Density and volume per atom for a set of crystals of space group P3m1

The density and volume per atom in the following table are calculated values. They were obtained with PET-OMat-S+D3(BJ) in UPET 0.3.1 for 17 crystals of space group P3m1. The mean atomic mass follows from the formula of each crystal, so it is not a calculated result.

```
crystal       density (g/cm³)  mean atomic mass (u)  volume per atom (Å³)
MgZn3O4                   4.9                  35.6                  12.1
SiPbC2                    7.6                  64.8                  14.1
MoSeS                     6.2                  69.0                  18.5
W4TeSe4S3                 9.0                 106.3                  19.6
ZnBeSe2                   4.9                  58.1                  19.6
Mo4Te2Se5S                7.2                  88.8                  20.5
Hf3SeS5                   6.5                  86.1                  22.0
TiSn3SeS7                 4.4                  58.9                  22.1
ZnHgS2                    6.1                  82.5                  22.5
AlGa2As3                  4.7                  65.2                  22.9
AlIn3P4                   4.3                  61.9                  24.1
BiSbS2                    6.3                  98.7                  26.0
Ga4In2Sb3As3              5.5                  91.5                  27.7
BiSbSe2                   7.2                 122.2                  28.2
In8Te3Se3S2               5.4                 100.1                  30.8
Ca2PI                     3.1                  59.5                  31.7
BiSbTe2                   7.5                 146.5                  32.6
```

Of all crystals in the table, W4TeSe4S3 has the highest density (9.0 g/cm³), and Ca2PI has the lowest density (3.1 g/cm³). On the whole, the density rises with the mean atomic mass: where the mean atomic mass is higher, the density is mostly higher too. Not every pair fits. Take In8Te3Se3S2 (mean atomic mass 100.1 u, density 5.4 g/cm³) and SiPbC2 (mean atomic mass 64.8 u, density 7.6 g/cm³): In8Te3Se3S2 has the higher mean atomic mass, yet its density is lower. Because density equals the mean atomic mass divided by the volume per atom, In8Te3Se3S2 can be less dense than SiPbC2 despite its heavier atoms. Its volume per atom is 30.8 Å³, against 14.1 Å³ for SiPbC2. If you split the table into the 4 crystals that contain tellurium and the rest, the mean density is 7.3 g/cm³ for the first group and 5.5 g/cm³ for the second. Keep in mind that these results do not show whether every crystal here can actually be made, and some are known only from calculations.